Surface energy and mean nearest-neighbour distance of films with (11-20) faces

This table gathers calculated surface energy and mean nearest-neighbour distance for 13 films with (11-20) faces. The calculations were done in LAMMPS 22 Jul 2025 with MEAM.

| crystal | crystal structure | film | surface energy (J/m²) | mean nearest-neighbour distance (Å) |
|---|---|---|---|---|
| FePt(11-20) | R-3m | 4.0 Å | 2.56 | 2.5331 |
| Zr(11-20) | hcp | 6.5 Å | 2.35 | 3.0095 |
| FeCo(11-20) | WC type | 7.5 Å | 2.30 | 2.4200 |
| NiPt(11-20) | R-3m | 6.8 Å | 2.08 | 2.5291 |
| FePd(11-20) | R-3m | 8.0 Å | 2.02 | 2.5820 |
| CuPt(11-20) | R-3m | 8.2 Å | 1.96 | 2.5530 |
| Pt(11-20) | hcp | 6.9 Å | 1.92 | 2.5919 |
| AlN(11-20) | wurtzite | 11.0 Å | 1.79 | 1.8794 |
| TiAl(11-20) | WC type | 4.3 Å | 1.75 | 2.6948 |
| CoCu(11-20) | WC type | 3.7 Å | 1.71 | 2.3921 |
| NiPd(11-20) | R-3m | 5.4 Å | 1.66 | 2.4889 |
| NiCu(11-20) | WC type | 6.2 Å | 1.62 | 2.4373 |
| Li5Mg(11-20) | P-6m2 | 4.6 Å | 0.46 | 2.9569 |

Of the crystals in the table, Zr(11-20) has the largest mean nearest-neighbour distance, at 3.0095 Å, and AlN(11-20) has the smallest mean nearest-neighbour distance, at 1.8794 Å. We see no clear link between the mean nearest-neighbour distance and the surface energy among these crystals. With mean nearest-neighbour distances of 2.5331 Å and 2.4889 Å, FePt(11-20) and NiPd(11-20) are nearly alike in this respect, yet the surface energy of FePt(11-20) is 2.56 J/m² and that of NiPd(11-20) is 1.66 J/m².